## Crystals that contain silver compared by densities of states near the Fermi level

This section collects densities of states near the Fermi level for 6 crystals that contain silver. The values are results of PBE+D3 calculations carried out with VASP. Structural relaxation had been done separately, with PBE, prior to the calculations reported here. The mean atomic mass requires no calculation of the crystal. It is obtained from the formula alone.

| crystal | structure | DOS within 0.2 eV of the Fermi level (states/eV per atom) | mean atomic mass (u) |
|---|---|---|---|
| InAg | CsCl type | 0.4 | 111.3 |
| Ga2AgS4 | I4/mmm | 0.6 | 53.7 |
| Ag6SnBi | Pmm2 | 0.3 | 121.9 |
| In3Cu2Ag5 | Pm | 0.3 | 101.1 |
| In2AgS4 | I4/mmm | 0.8 | 66.5 |
| InAg6Bi | Pmm2 | 0.3 | 121.4 |

When the crystals are compared pairwise, the one with the higher density of states near the Fermi level mostly has the lower mean atomic mass. An exception is found in InAg and In3Cu2Ag5. The density of states near the Fermi level is 0.4 states/eV per atom for InAg and 0.3 states/eV per atom for In3Cu2Ag5, so InAg has the higher density of states near the Fermi level, while its mean atomic mass, 111.3 u, is higher than that of In3Cu2Ag5, 101.1 u.